### Substitution energy, maximum gap near the Fermi level and change in volume per atom of gallium-doped crystals that contain germanium

For 8 gallium-doped crystals that contain germanium, the substitution energy, maximum gap near the Fermi level and change in volume per atom were calculated at the PBE level using Quantum ESPRESSO. The results are collected in the following table.

\begin{tabular}{lrrrrr}
\hline
crystal & crystal structure & defect & substitution energy (eV) & max. gap near the Fermi level (eV) & change in volume (\%) \\
\hline
Si3GeO8 & Cmmm & Ga-doped, cell of 24 atoms & 4.31 & 3.476 & 3.868 \\
SiGeN2O & Cm & Ga-doped, cell of 30 atoms & 3.99 & 3.106 & 3.267 \\
HfGeO4 & Cmmm & Ga-doped, cell of 24 atoms & 0.95 & 1.965 & 1.254 \\
GeSiC2 & R3m & Ga-doped, cell of 28 atoms & 0.69 & 0.271 & 0.964 \\
Ge2SiN4 & Cc & Ga-doped, cell of 28 atoms & 0.54 & 2.362 & 0.795 \\
Si3Ge & R-3m & Ga-doped, cell of 32 atoms & 0.52 & 0.378 & 0.099 \\
Si5Ge & Imm2 & Ga-doped, cell of 30 atoms & 0.51 & 0.555 & 0.472 \\
Si7Ge5 & P3m1 & Ga-doped, cell of 36 atoms & 0.25 & 0.397 & 0.414 \\
\hline
\end{tabular}

At one end of the change in volume per atom range stands Ga-doped Si3GeO8 with 3.868 %. At the other end stands Ga-doped Si3Ge with 0.099 %. As a rule, though not without exception, a crystal with a larger change in volume per atom also has a higher substitution energy. An exception: Ga-doped Si5Ge has a larger change in volume per atom than Ga-doped Si3Ge (0.472 % and 0.099 %), but the substitution energy of Ga-doped Si5Ge, 0.51 eV, is lower than that of Ga-doped Si3Ge, 0.52 eV. The 3 crystals that contain oxygen have a mean change in volume per atom of 2.796 %. The others have a mean of 0.549 %.

All defects are taken as neutral. Their energies are given for exchange of atoms with the pure elements.